The table holds calculated minimum direct gap, electron affinity and ionisation energy of 8 films that contain silicon. Method: PBE0@PBE. Program: GPAW. Before these calculations, the structures had been relaxed with r2SCAN.

| crystal | crystal structure | film | minimum direct gap (eV) | electron affinity (eV) | ionisation energy (eV) |
|---|---|---|---|---|---|
| SiGe5(010) | Imm2 | 18.2 Å, H-capped | 2.0 | 3.07 | 4.90 |
| HfSiC2(11-20) | R3m | 8.2 Å | 2.3 | 2.41 | 4.54 |
| SiGe(110) | zinc blende | 9.8 Å, H-capped | 2.3 | 2.84 | 5.15 |
| Si5Ge(100) | Imm2 | 7.8 Å, H-capped | 2.6 | 2.86 | 5.41 |
| SiC(10-10) | P6_3mc | 10.7 Å, H-capped | 4.2 | 1.72 | 5.94 |
| SnSiO4(010) | P2_12_12 | 4.9 Å | 5.6 | 4.18 | 9.74 |
| SiO2(0001) | P3_221 | 10.9 Å | 6.6 | 3.59 | 10.13 |
| ZrSiO4(110) | I4_1/amd | 9.4 Å | 7.1 | 2.38 | 9.45 |

Crystals with a larger minimum direct gap mostly have a higher ionisation energy as well. Compare HfSiC2(11-20) and SiGe5(010). For HfSiC2(11-20), the minimum direct gap is 2.3 eV, for SiGe5(010) it is 2.0 eV. So the minimum direct gap of HfSiC2(11-20) is larger. But the ionisation energy of HfSiC2(11-20), 4.54 eV, is lower than that of SiGe5(010), 4.90 eV. 3 crystals contain oxygen. Their mean minimum direct gap is 6.4 eV. For the others it is 2.7 eV.